Computed Debye temperature, density and bulk modulus for crystals that contain copper

For 12 crystals that contain copper, we calculated the Debye temperature, density and bulk modulus. The calculations used PBEsol and were carried out in SIESTA.

```
crystal,structure,elastic Debye temperature (K),density (g/cm³),bulk modulus (GPa)
LiCuPd,Imma,368,6.714,102.47
CaCuSe2,P4/mmm,221,4.803,53.85
CuGePF,P4/mmm,411,5.324,95.54
InCd2CuS4,I-42m,251,4.814,68.01
CdCu5,P6/mmm,354,8.874,137.19
AlCdCuHgSe4,I-4,188,6.069,65.55
CuCl,rock salt,221,5.216,75.32
Al3CuP2Se2,P-4m2,370,3.553,77.98
CuO,wurtzite,255,5.981,151.62
NiCu,P4/mmm,447,9.492,234.50
Al3Cu,Cu3Au type,460,4.100,111.21
CuSnPF,P4/mmm,338,5.641,80.85
```

As a rule, the bulk modulus is higher where the Debye temperature is higher. The tendency does not hold for CuGePF and CuO. Of the two, CuGePF has the higher Debye temperature, at 411 K compared with 255 K. But its bulk modulus of 95.54 GPa is lower than the 151.62 GPa of CuO. InCd2CuS4 and CuO have nearly the same Debye temperature, 251 K and 255 K. Their bulk modulus differs clearly, 68.01 GPa against 151.62 GPa.